# Crystals that contain germanium compared by minimum optical phonon frequency, elastic constant C11, elastic constant C33 and bulk modulus

The table below lists the minimum optical phonon frequency, elastic constant C11, elastic constant C33 and bulk modulus of 10 crystals that contain germanium, all calculated with PET-OMAD-S in UPET.

```
crystal             min. optical phonon at Γ (cm⁻¹)  C11 (GPa)  C33 (GPa)  bulk modulus (GPa)
Mg5Ge3H (I4/mcm)                               61.9      100.3       85.7                  57
TaW4Si9Ge (I4mm)                               65.3      357.5      465.0                 203
LiBe2Ge2 (P4/nmm)                              70.2      115.1      187.1                  71
Ti3NbGe2 (I4mm)                               113.2      170.9      274.4                 137
LiBe2SiGe (P4/nmm)                             87.0      126.8      189.0                  74
MgGeN2 (R-3m)                                 212.7      459.7      444.9                 193
Ge3Sn5C2 (I-4m2)                               29.9      117.8       97.4                  71
Si2Ge3Pb (I-4m2)                               46.6      104.1       87.1                  63
LiBe2GeSn (P4/nmm)                             59.3       85.9      157.5                  64
MoGeO4 (I-4m2)                                162.4      233.5      233.0                 158
```

The highest elastic constant C33 here belongs to TaW4Si9Ge, at 465.0 GPa. The lowest elastic constant C33 belongs to Mg5Ge3H, at 85.7 GPa. As a rule, a higher bulk modulus goes along with a higher elastic constant C33 in this table, though it doesn't hold for every pair. It doesn't hold for Ge3Sn5C2 and LiBe2GeSn. With 71 GPa against 64 GPa, Ge3Sn5C2 has the higher bulk modulus of the two, yet its elastic constant C33 (97.4 GPa) is lower than that of LiBe2GeSn (157.5 GPa).